Calculated distance to the site's neighbours, change in volume per atom and substitution energy of indium-doped crystals

The table lists the distance to the site's neighbours, change in volume per atom and substitution energy of 13 indium-doped crystals, calculated with r2SCAN in VASP 6.6.1.

```
crystal   crystal structure                      defect  mean distance to neighbours (Å)  change in volume (%)  substitution energy (eV)
Si3Sn3N8                P-6  In-doped, cell of 28 atoms                             2.08                 4.553                       4.6
Si5C3                 P-43m  In-doped, cell of 32 atoms                             2.37                 1.583                       4.5
Zn3SeS2                P3m1  In-doped, cell of 36 atoms                             2.67                 2.359                       2.0
Ru4Si3Ge                 R3  In-doped, cell of 32 atoms                             2.80                 1.518                       1.4
VAl3                 I4/mmm  In-doped, cell of 36 atoms                             2.80                 1.458                       1.2
Cr2AlC             P6_3/mmc  In-doped, cell of 32 atoms                             2.78                 1.740                       1.1
CdS                wurtzite  In-doped, cell of 36 atoms                             2.56                 0.976                       1.0
MgCu4Sn               F-43m  In-doped, cell of 24 atoms                             2.97                 1.208                       0.9
Zr3Au                 Pm-3n  In-doped, cell of 32 atoms                             3.13                 0.823                       0.3
Li2Si                  R-3m  In-doped, cell of 24 atoms                             2.50                 3.694                       0.3
BaCd11             I4_1/amd  In-doped, cell of 24 atoms                             3.26                 0.823                       0.2
Ag                      fcc  In-doped, cell of 27 atoms                             2.93                 1.069                      −0.2
MgSnSb2                 R3m  In-doped, cell of 28 atoms                             2.89                −0.117                      −0.2
```

Of all entries, In-doped BaCd11 has the largest distance to the site's neighbours (3.26 Å) and In-doped Si3Sn3N8 the smallest distance to the site's neighbours (2.08 Å). Most crystals with a larger change in volume per atom show a smaller distance to the site's neighbours. In-doped Ru4Si3Ge has a larger change in volume per atom than In-doped CdS, 1.518 % against 0.976 %. Its distance to the site's neighbours is nevertheless larger, 2.80 Å against 2.56 Å. For the 4 crystals that contain silicon, the mean distance to the site's neighbours is 2.44 Å, against 2.89 Å for the rest.

Every defect carries no charge. The reference for exchanged atoms is the pure elements.